Using VASP with PBE, the work function and maximum atomic spin moment were calculated for 9 single layers that contain bromine. The table shows the results. Structures were not relaxed with the method used here but earlier, with PBEsol.

```
crystal    work function (eV)  max. spin moment of an atom (μB)
RuBr3                   5.448                              0.77
TiBr3                   4.871                              0.88
VBrO                    4.961                              1.85
CoPd5Br2                4.970                              2.29
CrNiS2Br2               5.606                              2.80
CrFeBr4                 4.549                              3.37
FeBr2                   5.125                              3.46
CdFeBr4                 5.264                              3.46
MnFeBr4                 5.267                              4.38
```

No clear connection between work function and maximum atomic spin moment appears among the crystals listed. The maximum atomic spin moment ranges from 0.77 μB for RuBr3 to 4.38 μB for MnFeBr4. Splitting the table, the 4 crystals that contain iron give a mean maximum atomic spin moment of 3.67 μB and the remaining ones 1.72 μB.